The table below lists the density of states near the Fermi level, substitution energy and maximum atomic spin moment of 6 point defects in crystals that contain selenium, all calculated with rVV10 in the unnamed plane-wave code.

| crystal | crystal structure | defect | DOS within 0.4 eV of the Fermi level (states/eV per atom) | substitution energy (eV) | max. spin moment of an atom (μB) |
|---|---|---|---|---|---|
| TiSe2 | CdI2 type | Mn-doped, cell of 27 atoms | 0.403 | 2.096 | 2.8 |
| PtSnSe4 | P-3m1 | Cr-doped, cell of 24 atoms | 0.296 | 0.217 | 2.7 |
| TaMnTe2Se2 | P-6m2 | Mg-doped, cell of 24 atoms | 0.637 | -0.034 | 2.5 |
| TaSe2 | P-6m2 | V-doped, cell of 36 atoms | 0.626 | 0.273 | 1.5 |
| TiVSn2Se8 | Cm | I-doped, cell of 24 atoms | 0.478 | -0.761 | 1.2 |
| VSe2 | CdI2 type | Br-doped, cell of 27 atoms | 0.691 | -0.772 | 0.7 |

Broadly speaking, crystals whose substitution energy is higher mostly have a larger maximum atomic spin moment too. This does not hold for V-doped TaSe2 and Cr-doped PtSnSe4. The substitution energy of V-doped TaSe2 is higher (0.273 eV against 0.217 eV), but its maximum atomic spin moment of 1.5 μB is smaller than the 2.7 μB of Cr-doped PtSnSe4. In this set, Br-doped VSe2 has the smallest maximum atomic spin moment, at 0.7 μB, and Mn-doped TiSe2 the largest maximum atomic spin moment, at 2.8 μB. The defects carry no charge, and atoms are exchanged with the pure elements when computing their energies.